Calculated formation energy and band gap for 10 crystals of two elements (PBE+D3(BJ), ABINIT 10.8.3). The column of mean atomic mass was worked out from the formulae, not calculated.

```json
[
  {"crystal": "MgCl2 (R-3m)", "formation energy (eV/atom)": -2.022, "band gap (eV)": 5.581, "mean atomic mass (u)": 32},
  {"crystal": "SiSe2 (I-42d)", "formation energy (eV/atom)": -0.399, "band gap (eV)": 2.176, "mean atomic mass (u)": 62},
  {"crystal": "SiSe2 (P2_1/c)", "formation energy (eV/atom)": -0.403, "band gap (eV)": 1.971, "mean atomic mass (u)": 62},
  {"crystal": "CuI (P3m1)", "formation energy (eV/atom)": -0.285, "band gap (eV)": 1.536, "mean atomic mass (u)": 95},
  {"crystal": "SiSe2 (Ibam)", "formation energy (eV/atom)": -0.385, "band gap (eV)": 1.450, "mean atomic mass (u)": 62},
  {"crystal": "SnC7 (P-43m)", "formation energy (eV/atom)": 1.304, "band gap (eV)": 1.442, "mean atomic mass (u)": 25},
  {"crystal": "SiSe2 (CdI2 type)", "formation energy (eV/atom)": -0.362, "band gap (eV)": 0.326, "mean atomic mass (u)": 62},
  {"crystal": "AsP (Cmc2_1)", "formation energy (eV/atom)": 0.063, "band gap (eV)": 0.000, "mean atomic mass (u)": 53},
  {"crystal": "CuI (rock salt)", "formation energy (eV/atom)": -0.112, "band gap (eV)": 0.000, "mean atomic mass (u)": 95},
  {"crystal": "P5Br2 (R-3m)", "formation energy (eV/atom)": 0.086, "band gap (eV)": 0.000, "mean atomic mass (u)": 45}
]
```

Most crystals with a larger band gap have a lower formation energy, but the trend is not strict. The trend fails for SnC7 and CuI (rock salt). Although the band gap of SnC7 is larger (1.442 eV, against 0.000 eV), its formation energy is higher, at 1.304 eV/atom against -0.112 eV/atom.